## Films that contain scandium: mean nearest-neighbour distance and density of states near the Fermi level

Each row gives mean nearest-neighbour distance and density of states near the Fermi level for one of 13 films that contain scandium. The values come from r2SCAN calculations in VASP 6.6.1.

```
crystal          crystal structure                     film  mean nearest-neighbour distance (Å)  DOS within 0.2 eV of the Fermi level (states/eV per atom)
LiSc(0001)                       –  10 Å, Sc at the surface                               3.0527                                                        1.2
Sc3Al(0001)               P6_3/mmc                    5.0 Å                               2.9688                                                        1.4
ScZn(110)                CsCl type                    9.3 Å                               2.8634                                                        1.2
ScAg(110)                CsCl type                    9.6 Å                               2.8626                                                        1.0
LaScGe(100)                 I4/mmm                    4.3 Å                               2.8369                                                        1.0
MgSc2Ga2(100)               P4/mbm                    7.2 Å                               2.7655                                                        0.9
LiSc2Pt(110)               Heusler                    9.2 Å                               2.7545                                                        1.0
ScAgGe(10-10)                P-62m                   13.8 Å                               2.6888                                                        0.4
ScCu2IN2(11-20)              P-6m2                    8.1 Å                               2.1003                                                        0.7
Sc2CO(10-10)                  R-3m                    5.6 Å                               2.0922                                                        0.5
ScTi2N3(010)                  Immm                    8.6 Å                               2.0791                                                        0.3
ScTaN2(11-20)             P6_3/mmc                    4.6 Å                               2.0211                                                        0.4
ScBC(11-20)               P6_3/mmc                    5.8 Å                               1.8904                                                        0.4
```

The mean nearest-neighbour distance and the density of states near the Fermi level tend to increase together in this table. An exception: ScAgGe(10-10) has a larger mean nearest-neighbour distance than Sc2CO(10-10) (2.6888 Å against 2.0922 Å), yet its density of states near the Fermi level of 0.4 states/eV per atom is lower than the 0.5 states/eV per atom of Sc2CO(10-10). ScTi2N3(010) and ScBC(11-20) also break the trend. The mean nearest-neighbour distance is larger for ScTi2N3(010): 2.0791 Å against 1.8904 Å. The density of states near the Fermi level of ScTi2N3(010) is nevertheless lower than that of ScBC(11-20), at 0.3 states/eV per atom against 0.4 states/eV per atom.